Computed band gap, mean nearest-neighbour distance and lattice parameter c of crystals of space group P4mm that contain iodine

The table lists 8 crystals of space group P4mm that contain iodine. For each, the band gap, mean nearest-neighbour distance and lattice parameter c come from PBE calculations run in VASP 6.6.1.

| crystal | band gap (eV) | mean nearest-neighbour distance (Å) | c (Å) |
|---|---|---|---|
| Hf2Sn2PI | 0.000 | 2.88 | 8.474 |
| CsNaHI | 3.059 | 2.72 | 7.780 |
| RbNaHI | 3.282 | 2.68 | 7.456 |
| KNaHI | 3.483 | 2.66 | 7.189 |
| V2SeI2O | 0.000 | 2.55 | 9.484 |
| Fe2SeI2O | 0.000 | 2.45 | 9.099 |
| Co2SeI2O | 0.000 | 2.42 | 9.324 |
| KLiHI | 3.885 | 2.40 | 6.972 |

There is a tendency for the lattice parameter c to be smaller in crystals whose band gap is larger. Down one group, with the rest of the formula fixed, the band gap falls at each step: KNaHI 3.483 eV, RbNaHI 3.282 eV, CsNaHI 3.059 eV.